Calculated lattice parameter c and bulk modulus for crystals of the CdI2 type

This table holds calculated values of the lattice parameter c and bulk modulus for 6 crystals of the CdI2 type. The calculations were done in the unnamed plane-wave code at the r2SCAN+D3(BJ) level.

| crystal | c (Å) | bulk modulus (GPa) |
|---|---|---|
| PdSe2 | 4.8750 | 61.5 |
| PtS2 | 5.0892 | 50.9 |
| PdTe2 | 5.1492 | 63.1 |
| SiS2 | 5.8502 | 47.5 |
| SiSe2 | 6.1563 | 40.9 |
| ZrSe2 | 6.1703 | 34.4 |

Crystals with a larger lattice parameter c mostly have a lower bulk modulus, although this is a tendency rather than a strict rule. Compare PdTe2 with PdSe2. Although the lattice parameter c of PdTe2 (5.1492 Å) is larger than that of PdSe2 (4.8750 Å), the bulk modulus of PdTe2 (63.1 GPa) is higher than that of PdSe2 (61.5 GPa). Among these crystals, ZrSe2 has the largest lattice parameter c, at 6.1703 Å, and PdSe2 the smallest lattice parameter c, at 4.8750 Å.